Results for crystals of space group P-6m2, density and volume per atom

Calculated here with PBEsol in SIESTA: density and volume per atom of 6 crystals of space group P-6m2, one row per crystal.

```
crystal    density (g/cm³)  volume per atom (Å³)
BaYSiH                 4.4                24.083
LiMg2                  1.4                21.305
ZrGaP2F                4.2                19.152
In2Ni3Cu               8.4                15.502
Al3Ni2Cu3              6.3                12.915
TiWN2                 11.0                 9.804
```

The largest volume per atom in the table belongs to BaYSiH (24.083 Å³), the smallest volume per atom to TiWN2 (9.804 Å³). Set side by side, volume per atom and density mostly run against each other, a larger volume per atom going with a lower density. Not every pair follows the tendency. The volume per atom of BaYSiH is larger than that of LiMg2 (24.083 Å³ versus 21.305 Å³), while its density of 4.4 g/cm³ is higher than the 1.4 g/cm³ of LiMg2. BaYSiH is denser than LiMg2 even though its volume per atom is larger. The reason is that its atoms are heavier on average, 64 u against 19 u, and density is mean atomic mass over volume per atom.